6 crystals that contain hafnium. Columns: minimum direct gap and effective electron mass. Values calculated with r2SCAN, run in GPAW. Geometry from a prior relaxation with PBE. Mean atomic mass: taken from the formula, not computed.

```
crystal	structure	minimum direct gap (eV)	electron mass (mₑ)	mean atomic mass (u)
ZrHfO4	P-4m2	4.9	0.92	55.62
ZrHfPb2O6	P4mm	3.0	0.33	78.01
SrHfO3	cubic perovskite	4.6	0.50	62.82
CaHfO3	cubic perovskite	4.6	0.52	53.31
Sr2HfSnO6	I4/m	4.6	0.39	56.84
HfSiO4	F-43m	5.4	0.64	45.10
```

In most rows a larger minimum direct gap goes with a larger effective electron mass. Exception: HfSiO4 has the larger minimum direct gap (5.4 eV vs 4.9 eV for ZrHfO4), but its effective electron mass is smaller (0.64 mₑ vs 0.92 mₑ). The largest minimum direct gap belongs to HfSiO4 (5.4 eV) and the smallest to ZrHfPb2O6 (3.0 eV).